# Calculated entropy at 298 K and shear modulus of crystals that contain sulfur

Quantum ESPRESSO 7.5 calculations at the PBE level were carried out for 9 crystals that contain sulfur, and the resulting entropy at 298 K and shear modulus are tabulated below.

```
crystal,structure,entropy at 298 K (J/(K·mol of atoms)),shear modulus (GPa)
Sc4SN3,Pm-3m,20.71,122.8
BeS,zinc blende,15.18,66.6
ScS,rock salt,27.78,53.5
CaMgS2,P4/mmm,29.85,43.0
CaS,rock salt,28.74,39.4
SrS,rock salt,34.88,32.4
CaPbS2,P4/mmm,37.63,32.3
Na2S,antifluorite,32.56,17.9
NaLiS,half-Heusler,28.62,11.6
```

The shear modulus is mostly lower where the entropy at 298 K is higher. Against this trend, the shear modulus of SrS (32.4 GPa) is higher than that of NaLiS (11.6 GPa), even though the entropy at 298 K of SrS (34.88 J/(K·mol of atoms)) is higher than that of NaLiS (28.62 J/(K·mol of atoms)).